The table lists the effective electron mass and maximum zone-centre phonon frequency without LO shift of 14 crystals of four elements, calculated with PBEsol in the unnamed code. Unlike the other columns, the mean atomic mass requires no calculation beyond the formula.

```
crystal	structure	mean atomic mass (u)	electron mass (mₑ)	max. phonon at Γ, no LO shift (cm⁻¹)
YScAl2O6	P2_1/c	28.4	0.47	814.05
Li2ScInO4	I-4m2	29.7	0.42	574.59
RbKAs2F12	P-1	31.4	0.88	705.99
KNa2AgO2	I4mm	37.5	0.71	533.32
AlGaIn2O6	R3	42.2	0.22	644.90
AlGaIn2O6	P-6m2	42.2	0.23	715.33
AlCdNO	Pmc2_1	42.3	0.21	733.59
Y2Sc2InN5	C2/m	45.3	0.35	587.19
Li2CdSnS4	Pmn2_1	46.7	0.26	397.22
Al3GaIn2P6	P3m1	47.2	0.16	450.83
AlAgSeS	I2_12_12_1	61.5	0.17	419.73
Ba3Zr2PbO9	P-3m1	63.0	0.64	772.01
Mg3Zn2CdSe6	P31m	65.8	0.12	289.81
AlGaAu2S4	I-4	77.4	0.08	420.18
```

The effective electron mass ranges from 0.08 mₑ for AlGaAu2S4 to 0.88 mₑ for RbKAs2F12. Crystals with a higher mean atomic mass tend to have a smaller effective electron mass. Counter to this, Ba3Zr2PbO9 combines a higher mean atomic mass than AlGaIn2O6 (R3) (63.0 u against 42.2 u) with a larger effective electron mass (0.64 mₑ against 0.22 mₑ).

These results do not establish that every crystal listed can be made. Some of the crystals exist only on paper.